Below are 16 point defects in crystals that contain titanium. Their change in volume per atom, density of states near the Fermi level and distance to the site's neighbours come from calculations with rev-vdW-DF2, run in CP2K.

| crystal | crystal structure | defect | change in volume (%) | DOS within 0.4 eV of the Fermi level (states/eV per atom) | mean distance to neighbours (Å) |
|---|---|---|---|---|---|
| HfTi2N3 | Immm | 6.67% P | 4.01 | 0.43 | 2.36 |
| TiS2 | CdI2 type | Al-doped, cell of 27 atoms | -0.21 | 0.19 | 2.41 |
| TiPtTe2Se2 | Pm | P-doped, cell of 24 atoms | -3.12 | 0.29 | 2.45 |
| HfTi3N2 | Amm2 | 16.7% Sn | 4.86 | 0.55 | 2.47 |
| ZrTi3NbN5 | I4mm | 10% S | 11.15 | 0.43 | 2.55 |
| TiWSe4 | P-6m2 | Nb-doped, cell of 24 atoms | 1.08 | 0.45 | 2.61 |
| TiWMoS6 | P3m1 | 16.7% As | -0.07 | 0.50 | 2.62 |
| HfTi4CN4 | R3m | 25% Se | 14.63 | 0.43 | 2.67 |
| TiSnSe2S2 | P2/m | Sb-doped, cell of 24 atoms | 0.31 | 0.32 | 2.72 |
| YTiSi | P4/nmm | 25% V | -1.89 | 1.04 | 2.73 |
| TiSiGe | Imm2 | 11.1% Al | 0.06 | 0.57 | 2.80 |
| TiSi | Cmmm | 25% Hf | 5.85 | 0.62 | 2.82 |
| ZrTiPt2Te8 | P2/m | 12.5% Bi | 0.78 | 0.50 | 2.82 |
| HfTiSe4 | P-3m1 | Bi-doped, cell of 24 atoms | 2.67 | 0.39 | 2.84 |
| TiTe2 | CdI2 type | Ga-doped, cell of 27 atoms | 1.14 | 0.54 | 2.86 |
| ZrTiAl2Sb2 | F222 | 8.33% As | -1.16 | 0.47 | 3.15 |

We find no clear trend connecting change in volume per atom and density of states near the Fermi level for these crystals. It helps to look at a subset. Among the crystals, 4 contain nitrogen. Their mean change in volume per atom is 8.66 %, against 0.45 % for the remaining ones.